**Density and volume per atom in crystals that contain nitrogen**

This entry lists 14 crystals that contain nitrogen together with their density and volume per atom, which I obtained from PBEsol calculations in VASP 6.6.1. I did not calculate the mean atomic mass. It comes from the chemical formula alone.

```
crystal             density (g/cm³)  volume per atom (Å³)  mean atomic mass (u)
Mg2ZnC3N6 (C2/m)              3.023                 10.71                  19.5
Al4InN5 (Immm)                5.268                  9.23                  29.3
ScAl2In2N5 (R3m)              5.021                 13.18                  39.9
AlGa2P2N (Imm2)               4.044                 16.59                  40.4
AlGaInN3 (P4mm)               6.438                 10.90                  42.3
CuAg2Se2C3SN3 (Cm)            3.528                 21.47                  45.6
TiNb2N3 (P-3m1)               7.556                 10.10                  45.9
YGa2InN4 (P-42m)              5.988                 13.84                  49.9
Ga8As2PN5 (Imm2)              5.638                 14.88                  50.5
TaNb2VN4 (Pmm2)               9.707                 10.13                  59.2
Zr2HfNb2N5 (Cm)               9.142                 11.20                  61.7
NbWCN (P4/mmm)               12.041                 10.44                  75.7
Ta6C2N (P312)                15.433                 13.43                 124.9
ZrHf5N2 (C2)                 12.358                 16.99                 126.5
```

The highest density here belongs to Ta6C2N, at 15.433 g/cm³. At the other end is Mg2ZnC3N6, with 3.023 g/cm³. Crystals with a higher density mostly have a higher mean atomic mass as well, though not without exceptions. Al4InN5 does not fit this: its density is higher than that of CuAg2Se2C3SN3 (5.268 g/cm³ against 3.528 g/cm³), yet its mean atomic mass is lower (29.3 u against 45.6 u). CuAg2Se2C3SN3 has the heavier atoms of the two and is still less dense than Al4InN5. The reason is that its atoms take up more room: 21.47 Å³ per atom against 9.23 Å³. For the 4 entries that contain aluminium, the mean density comes to 5.193 g/cm³, compared with 8.441 g/cm³ for all others.